Using PBE+D3(BJ) as implemented in GPAW, we computed the density, lattice parameter a and formation energy of 13 crystals of space group P3m1, and the table shows them side by side. No calculation is behind the mean atomic mass. The formula of each crystal determines it.

```
crystal        density (g/cm³)  a (Å)  formation energy (eV/atom)  mean atomic mass (u)
Cd2AsBr                   5.10   4.47                     -0.2135                  94.9
Ge2Sn2TeSe3S4             5.35   3.64                     -0.2800                  73.0
Ta4Se7S                   8.72   3.41                     -0.8613                 109.1
Re2TeSe2S                 9.69   3.27                     -0.0960                 115.0
AlInSbAs                  4.91   4.32                     -0.1505                  84.6
Hf3TeSe5                  7.83   3.74                     -1.2462                 117.5
CdHgSeS                   6.47   4.25                     -0.4091                 106.0
GaIn2SeS3                 4.57   3.96                     -0.5525                  67.8
ReMoTe2S2                 8.37   3.28                     -0.3609                 100.2
Ta2Te2SeS                 9.01   3.50                     -0.6362                 121.4
GaIn2Se4                  5.37   4.07                     -0.4447                  87.9
YAgNF                     5.75   4.00                     -0.9834                  57.4
PtReSeS3                  8.51   3.28                     -0.1221                  92.7
```

No other crystal in the table reaches the lattice parameter a of Cd2AsBr, 4.47 Å, and none falls below that of Re2TeSe2S, 3.27 Å. Where the lattice parameter a is larger, the density is usually lower.

CdHgSeS and Ge2Sn2TeSe3S4 do not fit the pattern. The lattice parameter a of CdHgSeS, 4.25 Å, is larger than that of Ge2Sn2TeSe3S4, 3.64 Å, but its density is higher: 6.47 g/cm³ versus 5.35 g/cm³. The 3 crystals that contain rhenium have a mean lattice parameter a of 3.28 Å, against 3.94 Å for the rest.